**Table of mean nearest-neighbour distance and surface energy: films with (100) faces that contain carbon**

For 13 films with (100) faces that contain carbon, the following table gives the mean nearest-neighbour distance and surface energy. All values were calculated with PET-OMat-S, using UPET.

| crystal | crystal structure | film | mean nearest-neighbour distance (Å) | surface energy (J/m²) |
|---|---|---|---|---|
| Ti3Ta2NbC6(100) | C2/m | 14.0 Å | 2.153 | 3.283 |
| Ta2Nb4C3(100) | C2/m | 8.1 Å | 2.152 | 3.115 |
| Ta5MoC6(100) | C2/m | 4.7 Å | 2.174 | 2.889 |
| ZrHfC(100) | Pmn2_1 | 10.0 Å | 2.214 | 2.289 |
| Si2PbC3(100) | Imm2 | 9.8 Å | 1.917 | 1.895 |
| Ti2Mo2CN(100) | I-4m2 | 4.2 Å | 2.021 | 1.806 |
| TiTa2C3(100) | C2/m | 19.8 Å | 2.173 | 1.411 |
| Si2GeC(100) | Pmn2_1 | 5.2 Å | 2.001 | 1.185 |
| Hf6CN5(100) | C2/m | 6.8 Å | 2.233 | 1.052 |
| Si3Ge2C(100) | I-4m2 | 5.5 Å | 2.176 | 1.000 |
| Ge5C(100) | Imm2 | 5.7 Å | 2.150 | 0.856 |
| Si5Ge4C(100) | Imm2 | 3.7 Å | 2.163 | 0.852 |
| Si7C(100) | C2/m | 3.7 Å | 2.188 | 0.461 |

In this table, mean nearest-neighbour distance and surface energy show no clear relation to each other. Looking down the column for surface energy, we find the highest value for Ti3Ta2NbC6(100) (3.283 J/m²) and the lowest for Si7C(100) (0.461 J/m²).